The table below lists the Poisson's ratio and elastic constant C44 of 7 crystals of space group P3m1. All values were calculated with PET-OMat-S+D3(BJ) in UPET.

| crystal | Poisson's ratio | C44 (GPa) |
|---|---|---|
| Cd2HgSe3 | 0.372 | 12 |
| Cd2HgS3 | 0.371 | 14 |
| Ga7InTe3Se5 | 0.255 | 9 |
| Zn4Te3Se | 0.314 | 18 |
| CdZnS2 | 0.351 | 18 |
| ZrVSnS6 | 0.242 | 13 |
| Cd2HgTe3 | 0.374 | 9 |

Knowing the elastic constant C44 of a crystal in this set says little about its Poisson's ratio. In the series Cd2HgS3 14 GPa, Cd2HgSe3 12 GPa, Cd2HgTe3 9 GPa, only one element changes, moving down a group of the periodic table, and the elastic constant C44 falls at each step.